The table lists lattice parameter a, density and minimum direct gap for 10 crystals with the zinc-blende structure. I calculated all values with r2SCAN+SOC in VASP.

| crystal | a (Å) | density (g/cm³) | minimum direct gap (eV) |
|---|---|---|---|
| BeTe | 5.664 | 4.994 | 3.7 |
| BP | 4.532 | 2.982 | 3.6 |
| MgTe | 6.462 | 3.739 | 2.8 |
| GaP | 5.452 | 4.127 | 2.3 |
| AlSb | 6.184 | 4.178 | 1.8 |
| ZnTe | 6.116 | 5.603 | 1.5 |
| InP | 5.902 | 4.710 | 1.0 |
| SnC | 5.059 | 6.705 | 0.9 |
| CdTe | 6.560 | 5.648 | 0.9 |
| GaSb | 6.136 | 5.506 | 0.2 |

Where the density is higher, the minimum direct gap is mostly smaller. BeTe and GaP go against this. BeTe has the higher density (4.994 g/cm³ against 4.127 g/cm³), yet its minimum direct gap is larger: 3.7 eV against 2.3 eV.